**Maximum atomic spin moment and maximum gap near the Fermi level computed for point defects in crystals that contain germanium**

Listed below are the maximum atomic spin moment and maximum gap near the Fermi level of 6 point defects in crystals that contain germanium. All values were calculated with PBE using GPAW. Structures relaxed beforehand with PBEsol were used.

```
crystal     crystal structure                                      defect  max. spin moment of an atom (μB)  max. gap near the Fermi level (eV)
Zr2SiGeO8               P-4m2                  Al-doped, cell of 24 atoms                              0.11                                4.54
Ga2In2GeO8                 Cm                  Hg-doped, cell of 26 atoms                              0.21                                0.61
Si3Ge3N8                   R3                Ge vacancy, cell of 27 atoms                              0.27                                2.38
Li2ZnGeO4                  Pc                                     6.25% N                              0.28                                1.99
GeSn3O8                  Pmmm  Sn vacancy (site 3 of 3), cell of 23 atoms                              0.31                                1.05
Si2GeN4                P2_1/m  Si vacancy (site 2 of 2), cell of 27 atoms                              0.35                                2.86
```

Sorting by the maximum gap near the Fermi level does not bring the maximum atomic spin moment into any recognisable order. The 3 crystals that contain silicon have a mean maximum gap near the Fermi level of 3.26 eV, the others one of 1.22 eV.